Calculations with PBE, performed in VASP 6.6.1, provide the maximum shift of a host atom and maximum atomic spin moment of the 9 point defects in crystals that contain magnesium gathered in the following table.

```
crystal	crystal structure	defect	max. shift of a host atom (Å)	max. spin moment of an atom (μB)
MgSnP2	I-42d	Sn vacancy, cell of 31 atoms	0.071	0.183
Mg3HgO4	Cmmm	Hg vacancy, cell of 31 atoms	0.126	0.156
MgTe	wurtzite	Mg vacancy, −0.75% biaxial strain in the (0001) plane, cell of 35 atoms	0.134	0.200
Mg5Zn2O7	C2/m	Mg vacancy (site 3 of 3), cell of 41 atoms	0.188	0.177
MgZnGe2O6	R3	Mg vacancy, cell of 39 atoms	0.188	0.157
MgF2	P4_2/mnm	Mg vacancy, +1.5% biaxial strain in the (001) plane, cell of 23 atoms	0.197	0.350
MgZn2O3	Cm	Zn vacancy (site 1 of 4), cell of 23 atoms	0.209	0.348
MgCO3	R-3c	Li interstitial, cell of 41 atoms	0.401	0.364
MgFeO2	R-3m	O interstitial, cell of 29 atoms	0.465	3.674
```

In most cases, a crystal with a larger maximum shift of a host atom than another also has a larger maximum atomic spin moment. Among the departures from this tendency is the Mg vacancy in MgZnGe2O6. Its maximum shift of a host atom of 0.188 Å exceeds the 0.071 Å of the Sn vacancy in MgSnP2, whereas its maximum atomic spin moment (0.157 μB) is smaller than the 0.183 μB found for the Sn vacancy in MgSnP2.